# Lattice parameter a and density for crystals of space group P3m1 that contain phosphorus

For 10 crystals of space group P3m1 that contain phosphorus, I calculated the lattice parameter a and density with PBEsol+D3, using SIESTA. The values are collected below. The mean atomic mass is not a result of the calculations. It follows directly from the formula.

\begin{tabular}{lrrr}
\hline
crystal & a (Å) & mean atomic mass (u) & density (g/cm³) \\
\hline
Al2BP3 & 3.632 & 26.28 & 2.508 \\
Al3SbAsP & 4.076 & 51.43 & 3.556 \\
AlInBiP & 4.303 & 95.44 & 5.588 \\
GaBP2 & 3.490 & 35.62 & 3.784 \\
GaAlP2 & 3.848 & 39.66 & 3.236 \\
Al2InP3 & 3.959 & 43.62 & 3.294 \\
Al2SbP & 4.092 & 51.67 & 3.495 \\
AlInSbP & 4.239 & 73.63 & 4.513 \\
Cd2PCl & 4.274 & 72.81 & 4.617 \\
GaInP2 & 3.982 & 61.62 & 4.513 \\
\hline
\end{tabular}

Of the crystals listed, AlInBiP has the largest lattice parameter a, at 4.303 Å, while GaBP2 has the smallest, at 3.490 Å. There is a general tendency for the lattice parameter a to be larger in crystals whose mean atomic mass is higher, with some departures. One departure from the trend: GaBP2 has a higher mean atomic mass than Al2BP3 (35.62 u versus 26.28 u), while its lattice parameter a is smaller (3.490 Å versus 3.632 Å). Of the crystals listed, 3 contain gallium. Their mean lattice parameter a is 3.773 Å, while the others have a mean of 4.082 Å.

It should be kept in mind that such calculations do not show whether every one of these crystals can be made. Some are known only as hypothetical structures.